**Crystals with the rock-salt structure: maximum atomic spin moment, density of states near the Fermi level and degree of spin polarisation near the Fermi level**

The table below lists the maximum atomic spin moment, density of states near the Fermi level and degree of spin polarisation near the Fermi level of 7 crystals with the rock-salt structure. All values were calculated with r2SCAN in VASP 6.6.1. Structural relaxation was not part of these runs. It had been done before, with PBE.

| crystal | max. spin moment of an atom (μB) | DOS within 0.2 eV of the Fermi level (states/eV per atom) | degree of spin polarisation (%) |
|---|---|---|---|
| MnO | 4.544 | 0.0 | 41.7 |
| CrN | 2.861 | 0.4 | 74.6 |
| FeO | 3.684 | 0.6 | 99.6 |
| TiTe | 1.474 | 1.8 | 88.7 |
| CoO | 2.693 | 1.9 | 99.8 |
| TmN | 1.794 | 2.3 | 98.6 |
| ErS | 2.439 | 3.6 | 93.1 |

The maximum atomic spin moment and the density of states near the Fermi level move mostly in opposite directions: a larger maximum atomic spin moment usually goes with a lower density of states near the Fermi level. ErS and TiTe go against this tendency: ErS has the larger maximum atomic spin moment (2.439 μB against 1.474 μB), yet its density of states near the Fermi level is higher, 3.6 states/eV per atom against 1.8 states/eV per atom. Averaged over the 3 crystals that contain oxygen, the maximum atomic spin moment is 3.640 μB, and over the remaining ones it is 2.142 μB.